### Density and mean nearest-neighbour distance of crystals that contain tungsten

The following table collects calculated density and mean nearest-neighbour distance for 9 crystals that contain tungsten. We obtain them with PET-MAD-S 1.6 in UPET. The mean atomic mass in the table follows from the formula rather than from the calculations.

\begin{tabular}{lrrr}
\hline
crystal & mean atomic mass (u) & density (g/cm³) & mean nearest-neighbour distance (Å) \\
\hline
AgPtW3Mo3 (Pmmm) & 142.8 & 15.2 & 2.785 \\
WMo (R-3m) & 139.9 & 14.3 & 2.708 \\
HfWC2 (P-6m2) & 96.6 & 12.2 & 2.138 \\
VWN2 (Pmm2) & 65.7 & 11.6 & 2.118 \\
WMo3N4 (P2/m) & 66.0 & 11.0 & 2.170 \\
WMo3N4 (P-3m1) & 66.0 & 11.0 & 2.167 \\
WMoSiGe3 (Amm2) & 87.6 & 10.0 & 2.641 \\
Na2WO4 (spinel) & 42.0 & 5.2 & 1.953 \\
TiWMoSnS8 (P-1) & 58.6 & 4.7 & 2.430 \\
\hline
\end{tabular}

The smallest mean nearest-neighbour distance belongs to Na2WO4 (1.953 Å), the largest mean nearest-neighbour distance to AgPtW3Mo3 (2.785 Å). When we move to crystals whose mean atomic mass is higher, the mean nearest-neighbour distance mostly becomes larger too. Compare HfWC2 with TiWMoSnS8: the mean atomic mass is 96.6 u for HfWC2 and 58.6 u for TiWMoSnS8, while the mean nearest-neighbour distance is 2.138 Å and 2.430 Å. So the crystal with the higher mean atomic mass here has the smaller mean nearest-neighbour distance. The results do not tell us whether each of these crystals can be made. Some are known only on paper.